### Crystals of space group P-3m1, calculated mean nearest-neighbour distance and formation energy

Each row gives the mean nearest-neighbour distance and formation energy of one of 12 crystals of space group P-3m1, as calculated with r2SCAN in VASP.

| crystal | mean nearest-neighbour distance (Å) | formation energy (eV/atom) |
|---|---|---|
| LaYAu2O4 | 2.100 | -2.425 |
| Ti4Nb2CN5 | 2.142 | -1.532 |
| HfTaN2 | 2.251 | -1.282 |
| HfCrN2 | 2.175 | -1.160 |
| ZnSn2O3 | 2.353 | -0.928 |
| SrMg2N2 | 2.276 | -0.919 |
| TiTa2C3 | 2.208 | -0.871 |
| Cd2SnTe2Se | 2.991 | -0.418 |
| FeCo2Si6 | 2.300 | -0.306 |
| SrSi2Ge2 | 2.604 | -0.128 |
| TiGe | 2.504 | 0.108 |
| SiSn | 2.536 | 0.138 |

Crystals with a larger mean nearest-neighbour distance mostly have a higher formation energy as well. The tendency fails for Cd2SnTe2Se and TiGe. Although Cd2SnTe2Se has the larger mean nearest-neighbour distance (2.991 Å against 2.504 Å), its formation energy is lower (-0.418 eV/atom against 0.108 eV/atom). Of all entries, Cd2SnTe2Se has the largest mean nearest-neighbour distance, at 2.991 Å, and LaYAu2O4 the smallest, at 2.100 Å.